Calculations with CP2K 2026.2 at the PBE level supply the effective electron mass and band gap of the 16 crystals of space group R-3c that contain oxygen assembled in the table. The geometries entering these calculations stem from an earlier relaxation with PBEsol. Unlike the other entries, the mean atomic mass is taken from the formula rather than from the calculations.

| crystal | electron mass (mₑ) | mean atomic mass (u) | band gap (eV) |
|---|---|---|---|
| AlInO3 | 0.28 | 38 | 2.167 |
| Cs6Br3ClO | 0.37 | 99 | 2.073 |
| Cs6BrCl3O | 0.39 | 91 | 2.271 |
| TiHgO3 | 0.43 | 59 | 1.466 |
| LiAsO3 | 0.43 | 26 | 2.466 |
| TaAgO3 | 0.48 | 67 | 1.925 |
| LaGaO3 | 0.49 | 51 | 3.683 |
| LiNbO3 | 0.57 | 30 | 2.548 |
| GaBO3 | 0.57 | 26 | 4.166 |
| TaCuO3 | 0.58 | 58 | 0.725 |
| CdCO3 | 0.59 | 34 | 2.897 |
| LaAlO3 | 0.63 | 43 | 3.987 |
| ZnCO3 | 0.69 | 25 | 3.691 |
| AlBO3 | 0.93 | 17 | 5.894 |
| YAlO3 | 1.05 | 33 | 5.143 |
| MgCO3 | 1.19 | 17 | 5.029 |

In most of these crystals a larger band gap is matched by a lower mean atomic mass, although this holds as a tendency rather than a rule. A counterexample is provided by LaAlO3, whose band gap is larger than that of LiAsO3 (3.987 eV against 2.466 eV) while its mean atomic mass is higher (43 u against 26 u). For the 4 crystals that contain aluminium, the mean band gap comes to 4.298 eV, and for the remaining crystals to 2.745 eV. TaCuO3 has the smallest band gap in the table, 0.725 eV, whereas that of AlBO3, 5.894 eV, is the largest. The band gaps reported here come from PBE, which usually yields values smaller than those measured.